So far I have finished 11 point defects in crystals that contain aluminium. The table shows their maximum gap near the Fermi level and distance to the site's neighbours, all calculated with PBEsol in Quantum ESPRESSO 7.5.

```
crystal,crystal structure,defect,max. gap near the Fermi level (eV),mean distance to neighbours (Å)
AlSb,Cmc2_1,"Pb-doped, +0.5% biaxial strain in the (11-20) plane, cell of 32 atoms",0.38,2.9416
InAlN2,Pmn2_1,6.25% O,0.76,2.0752
ScAlIn2N4,Pm,6.25% O,0.84,2.1383
GaAlN2,P3m1,"25% O, +0.5% biaxial strain in the (0001) plane",0.88,2.0267
AlInP2,R3m,14.3% Sn,1.07,2.6177
AlInO3,P6_3/mmc,"N-doped, cell of 30 atoms",1.98,1.9109
MgAlInO4,R3m,"Zn-doped, cell of 28 atoms",2.25,1.9918
AlGaO3,Cm,"Ge-doped, cell of 30 atoms",2.49,2.0448
LaAlO3,I4/mcm,12.5% Ba,3.67,2.7579
LaYAl2O6,Imm2,"Sr-doped, cell of 40 atoms",4.28,2.6927
Li2AlGaO4,C2/m,"Zn-doped, cell of 32 atoms",4.39,2.0349
```

Pb-doped AlSb comes out with the largest distance to the site's neighbours in the table, 2.9416 Å, while the smallest distance to the site's neighbours, 1.9109 Å, belongs to N-doped AlInO3. I looked for a trend between maximum gap near the Fermi level and distance to the site's neighbours but found none that is clear in these data.